Below are formation energy and volume per atom of 11 crystals that contain niobium, calculated with PW91 using SIESTA 5.4.2. The mean atomic mass is not a calculated result. It follows from the formula.

| crystal | formation energy (eV/atom) | mean atomic mass (u) | volume per atom (Å³) |
|---|---|---|---|
| NaScNb2O6 (P4/mmm) | -2.630 | 35 | 12.65 |
| KScNb2O6 (P4/mmm) | -2.676 | 37 | 12.83 |
| NbPF (Cmmm) | -1.224 | 48 | 16.63 |
| ZrNb5C6 (C2/m) | -0.700 | 52 | 11.59 |
| NbMoN2 (P-6) | -0.922 | 54 | 11.33 |
| HfNbCN (P3m1) | -1.213 | 74 | 11.62 |
| HfTa2Nb2C5 (Imm2) | -0.769 | 79 | 11.53 |
| Hf2TaNbV8 (R3m) | -0.015 | 87 | 15.80 |
| NbRu6Mo (P4/mmm) | -0.078 | 99 | 14.64 |
| TaNb5 (P2/m) | -0.004 | 108 | 18.18 |
| Ta3Nb3AlPt (R3) | -0.292 | 130 | 17.53 |

- The formation energy is highest for TaNb5 and lowest for KScNb2O6, at -0.004 eV/atom and -2.676 eV/atom respectively.
- Crystals with a higher mean atomic mass mostly have a higher formation energy as well.
- HfNbCN and ZrNb5C6 go against this: HfNbCN has the higher mean atomic mass of the two (74 u against 52 u), yet its formation energy is lower, -1.213 eV/atom against -0.700 eV/atom.
- Averaged over the 4 crystals that contain tantalum, the formation energy is -0.270 eV/atom. The remaining crystals average -1.349 eV/atom.